Using VASP at the PBE+D3(BJ) level, we obtain the band gap and formation energy of 6 crystals of space group I4_1md, listed in the table.

```
crystal  band gap (eV)  formation energy (eV/atom)
Au2BrCl            1.6                       −0.18
LiAlGe             0.0                       −0.01
CaMgHN             1.6                       −0.72
Au2IBr             1.7                       −0.16
LaAlGe             0.0                       −0.74
LiAlI4             1.2                       −1.03
```

In this table the formation energy and the band gap show no clear relation. The mean band gap is 0.4 eV among the 3 crystals that contain aluminium and 1.6 eV among the others.